# Calculated band gap, electron affinity and ionisation energy of films with (001) faces

The table lists 8 films with (001) faces. For each, it gives the band gap, electron affinity and ionisation energy. The values were calculated with r2SCAN+D4 in VASP 6.6.1. The geometries came from an earlier relaxation with r2SCAN.

```
crystal	crystal structure	film	band gap (eV)	electron affinity (eV)	ionisation energy (eV)
LiInSi2O6(001)	C2/c	7.6 Å	2.15	4.1	6.3
CsI(001)	rock salt	11.7 Å	4.53	1.1	5.7
NaHS(001)	P2_1/m	11.6 Å	3.98	1.5	5.5
BaCeO3(001)	Pnma	12.4 Å	2.30	3.0	5.3
MgH2(001)	rutile	4.5 Å	3.68	1.6	5.3
InAs(001)	Pa-3	11.1 Å	0.62	4.4	5.0
YbTe(001)	rock salt	9.3 Å	2.01	2.9	4.9
NaMgSb(001)	P4/nmm	7.6 Å	1.77	1.5	3.3
```

A higher ionisation energy generally went with a larger band gap. This was a tendency, not a strict rule. The tendency failed for LiInSi2O6(001) and NaHS(001). LiInSi2O6(001) had a higher ionisation energy (6.3 eV against 5.5 eV). But its band gap of 2.15 eV was smaller than the 3.98 eV of NaHS(001). The band gap was largest for CsI(001) (4.53 eV) and smallest for InAs(001) (0.62 eV).